**Formation energy and net spin moment per atom of crystals of three elements**

Calculations with PBE+U in VASP 6.6.1 give the formation energy and net spin moment per atom of the 7 crystals of three elements listed in the table below. The mean atomic mass in the table is not a result of the calculations. It follows directly from the formula.

```
crystal    structure  mean atomic mass (u)  formation energy (eV/atom)  net moment per atom (μB)
CrCu3F6       I4/mmm                    36                       -1.68                     0.000
K2V5O13         I4mm                    27                       -2.39                     0.050
Mn5MoO8           C2                    36                       -1.99                     0.357
GdIr4Sn12       Im-3                   138                       -0.18                     0.419
Hf2FeO5         Cmcm                    62                       -3.38                     0.500
Gd3WC7          Cmcm                    67                        0.42                     1.995
Eu3Gd2Al5       Pmmn                    91                       -0.28                     3.733
```

Of all the crystals in the table, Eu3Gd2Al5 has the largest net spin moment per atom, 3.733 μB, and CrCu3F6 the smallest, 0.000 μB. As a broad tendency, the crystals with the larger net spin moment per atom are also those with the higher mean atomic mass, but the tendency admits exceptions. Gd3WC7 is an exception: its net spin moment per atom is larger than that of GdIr4Sn12 (1.995 μB against 0.419 μB), yet its mean atomic mass is lower, 67 u against 138 u. Taking the 3 crystals that contain gadolinium on their own, we find a mean net spin moment per atom of 2.049 μB. For the remaining crystals the mean is 0.227 μB.